**Table of bulk modulus, transverse speed of sound and isotopically pure lattice thermal conductivity at 300 K for crystals of two elements**

Here we compare 14 crystals of two elements. We calculate their bulk modulus, transverse speed of sound and isotopically pure lattice thermal conductivity at 300 K with PET-OMAD-S, using UPET.

| crystal | bulk modulus (GPa) | transverse speed of sound (km/s) | lattice thermal conductivity at 300 K, single isotopes (W/(m K)) |
|---|---|---|---|
| SrS (rock salt) | 51 | 2.934 | 10 |
| Si9C (I-4) | 105 | 5.102 | 60 |
| AlP (wurtzite) | 82 | 4.139 | 73 |
| SiO2 (I-42d) | 22 | 3.670 | 11 |
| BP (zinc blende) | 159 | 6.673 | 497 |
| FeP2 (Pnnm) | 183 | 5.101 | 69 |
| CaF2 (fluorite) | 83 | 3.651 | 9 |
| SrF2 (fluorite) | 74 | 2.848 | 8 |
| TiC (zinc blende) | 163 | 3.590 | 84 |
| SnC (zinc blende) | 128 | 3.429 | 241 |
| CdTe (zinc blende) | 41 | 1.528 | 7 |
| BN (wurtzite) | 365 | 10.140 | 1177 |
| SiGe (zinc blende) | 77 | 3.427 | 155 |
| GaAs (wurtzite) | 65 | 2.636 | 28 |

The isotopically pure lattice thermal conductivity at 300 K and the bulk modulus mostly go up together in this table. Compare SiO2 and SrF2. The isotopically pure lattice thermal conductivity at 300 K of SiO2 is higher, 11 W/(m K) against 8 W/(m K), but its bulk modulus is lower: 22 GPa against 74 GPa.